The calculations covered 18 crystals of space group R-3m. They were done in UPET with PET-OMat-S. The table records the minimum optical phonon frequency, elastic constant C13, elastic constant C33 and elastic constant C12 for each.

| crystal | min. optical phonon at Γ (cm⁻¹) | C13 (GPa) | C33 (GPa) | C12 (GPa) |
|---|---|---|---|---|
| Sr3Mn2O8 | −70 | 55.29 | 172 | 51.4 |
| Li6ScPb | 46 | 9.47 | 51 | 11.9 |
| Li2Zn4NiPt | 73 | 49.74 | 192 | 67.8 |
| K4CuAs2 | 43 | 7.47 | 36 | 10.2 |
| TiNbAl2Ru4 | 129 | 148.94 | 342 | 148.4 |
| YTaP2Cl2 | −107 | 48.64 | 63 | 68.3 |
| Li6ZnAg | 64 | 11.64 | 48 | 17.8 |
| CrFe3 | 100 | 4.43 | 283 | 65.4 |
| V3Mo2N5 | 69 | 254.83 | 369 | 194.0 |
| CoCu5 | 21 | 99.48 | 120 | 97.9 |
| Li2ZnAg4Pb | 37 | 38.29 | 94 | 41.9 |
| GdYSb2 | 96 | 42.05 | 81 | 30.1 |
| GeSnN2 | −134 | 85.56 | 247 | 86.0 |
| LaNdH6 | 56 | 25.24 | 186 | 49.2 |
| Zr3TaC4 | 100 | 134.44 | 445 | 119.3 |
| Nb4W3 | 32 | 151.24 | 314 | 184.9 |
| Mn2GaAg4Pb | 34 | 54.34 | 102 | 63.5 |
| Ta7Ni6 | 69 | 133.47 | 341 | 141.7 |

Elastic constant C13 and elastic constant C12 tended to rise together. A higher elastic constant C13 usually came with a higher elastic constant C12. The tendency failed for GdYSb2 and CrFe3. GdYSb2 had a higher elastic constant C13 (42.05 GPa against 4.43 GPa). But its elastic constant C12 of 30.1 GPa was lower than the 65.4 GPa of CrFe3. Another case went against the trend. We compared Sr3Mn2O8 with YTaP2Cl2. The elastic constant C13 was higher for Sr3Mn2O8 (55.29 GPa against 48.64 GPa). The elastic constant C12 of Sr3Mn2O8 was lower than that of YTaP2Cl2, though (51.4 GPa against 68.3 GPa). The 4 crystals that contain lithium had a mean elastic constant C12 of 34.9 GPa. The others averaged 93.6 GPa. Negative values in the phonon table were imaginary frequencies. They showed that the structure was not stable in this form.